Shown below are 11 films that contain gold with their work function, density of states near the Fermi level and mean nearest-neighbour distance. All values were calculated with PBEsol using Quantum ESPRESSO 7.5.

| crystal | crystal structure | film | work function (eV) | DOS within 0.2 eV of the Fermi level (states/eV per atom) | mean nearest-neighbour distance (Å) |
|---|---|---|---|---|---|
| AuPd(001) | P2/m | 4.6 Å | 5.49 | 0.9 | 2.79 |
| NiAu3Pd2(11-20) | – | 8 Å, Ni at the surface | 4.94 | 0.9 | 2.61 |
| Ni2Au(111) | – | 7 Å, Ni at the surface | 4.88 | 2.2 | 2.59 |
| AuSb2(001) | Pa-3 | 6.7 Å | 4.58 | 0.6 | 2.71 |
| MgCdAu2(110) | – | 9 Å, Cd at the surface | 4.53 | 0.3 | 2.77 |
| In2Ni3Au(100) | I4mm | 7.8 Å | 4.53 | 0.7 | 2.52 |
| CuAuSn2(10-10) | P-3m1 | 3.7 Å | 4.39 | 0.5 | 2.61 |
| Ag2Au7(110) | – | 13 Å, Ag at the surface | 4.35 | 0.3 | 2.82 |
| ZnAu(10-10) | NiAs type | 3.4 Å | 4.31 | 0.4 | 2.49 |
| Zr4AuP(101) | P4/mcc | 4.1 Å | 3.71 | 1.1 | 2.65 |
| LaAu(110) | CsCl type | 21.0 Å | 2.88 | 0.9 | 3.09 |

In this table, the density of states near the Fermi level and the work function show no clear relation to each other. Taking the 3 crystals that contain nickel as a group, their mean density of states near the Fermi level is 1.3 states/eV per atom. The remaining crystals average 0.6 states/eV per atom.